# Calculated density and mean nearest-neighbour distance of crystals that contain zirconium

Each row of the table is one of 17 crystals that contain zirconium. The columns give density and mean nearest-neighbour distance, calculated with PBEsol and the program Quantum ESPRESSO. Not every crystal in this list may be possible to make. Calculations of this kind do not answer that question. Some exist only on paper.

| crystal | structure | density (g/cm³) | mean nearest-neighbour distance (Å) |
|---|---|---|---|
| ZrTi3O8 | Pmmm | 4.58 | 1.96 |
| Zr3TiO8 | C222 | 4.62 | 2.01 |
| Zr3HfO8 | P-43m | 7.34 | 2.09 |
| ZrTiPb2O6 | P4/mcc | 8.30 | 2.12 |
| ZrHfTi4N6 | C2/m | 7.44 | 2.12 |
| PbZrO3 | Pbam | 8.14 | 2.15 |
| ZrHfN | Cmmm | 10.20 | 2.23 |
| BaSrZrSnO6 | F-43m | 6.28 | 2.23 |
| ZrWC2 | P-6m2 | 10.77 | 2.23 |
| ZrNb3C4 | R-3m | 7.62 | 2.24 |
| Ba2ZrHfO6 | Fm-3m | 7.32 | 2.26 |
| CsZrCuN2 | P-4m2 | 5.44 | 2.31 |
| ZrGa12 | Fm-3m | 5.40 | 2.45 |
| ZrNiCu | P-62m | 8.19 | 2.51 |
| ZrCo2 | cubic Laves | 8.86 | 2.54 |
| Zr5Si3 | P6_3/mcm | 5.98 | 2.73 |
| ZrTi2 | P-6m2 | 5.66 | 2.76 |

Look at the column for the mean nearest-neighbour distance. Its largest entry, 2.76 Å, is that of ZrTi2. Its smallest entry, 1.96 Å, is that of ZrTi3O8. We look for a trend between the mean nearest-neighbour distance and the density. This table shows none. Take ZrWC2 (mean nearest-neighbour distance 2.23 Å) and ZrNb3C4 (mean nearest-neighbour distance 2.24 Å). These values are close. The densities, 10.77 g/cm³ and 7.62 g/cm³, are not.